Crystals of space group R-3m that contain oxygen: formation energy, volume per atom, band gap and density

Listed: formation energy, volume per atom, band gap and density of 7 crystals of space group R-3m that contain oxygen, computed with PBEsol in Quantum ESPRESSO 7.5.

```
crystal         formation energy (eV/atom)  volume per atom (Å³)  band gap (eV)  density (g/cm³)
ZrHfO4                               -3.52                10.742            3.5              8.6
Ba2SrZr2Nb2O12                       -3.16                14.217            2.2              5.7
LaZnPO                               -1.92                17.931            1.1              5.8
LiMn4O8                              -1.80                10.589            0.0              4.3
GaCuO2                               -1.38                10.911            0.9              6.3
MnO                                  -1.28                10.409            0.9              5.7
GaHO2                                -0.80                 7.754            1.1              5.5
```

LaZnPO has the largest volume per atom in the table, at 17.931 Å³. GaHO2 has the smallest, at 7.754 Å³. A larger volume per atom mostly goes with a lower formation energy here. Against this trend, the formation energy of LaZnPO (-1.92 eV/atom) is higher than that of ZrHfO4 (-3.52 eV/atom), even though the volume per atom of LaZnPO (17.931 Å³) is larger than that of ZrHfO4 (10.742 Å³).